For this sheet I ran PET-MAD-S 1.6 calculations in UPET 0.3.1 on 10 crystals of space group P-6. The table gives the resulting elastic constant C11 and bulk modulus.

\begin{tabular}{lrr}
\hline
crystal & C11 (GPa) & bulk modulus (GPa) \\
\hline
Ge3Sn3P5N3 & 82.20 & 47 \\
SrTiZn6Ge3 & 123.09 & 78 \\
Ge3Sn3N8 & 174.87 & 112 \\
ZrTaN2 & 402.44 & 241 \\
TaVC2 & 386.21 & 242 \\
Ta5VN6 & 468.81 & 271 \\
Ta2NbN3 & 475.20 & 271 \\
HfWN2 & 457.88 & 283 \\
NbVN2 & 525.49 & 293 \\
TaNb2V3N6 & 543.73 & 303 \\
\hline
\end{tabular}

Crystals with a higher bulk modulus mostly have a higher elastic constant C11 as well. Not every pair follows this. For HfWN2 the bulk modulus is 283 GPa and for Ta2NbN3 it is 271 GPa, so HfWN2 has the higher bulk modulus, yet the elastic constant C11 of HfWN2, 457.88 GPa, is lower than that of Ta2NbN3, 475.20 GPa. The bulk modulus ranges from 47 GPa for Ge3Sn3P5N3 up to 303 GPa for TaNb2V3N6.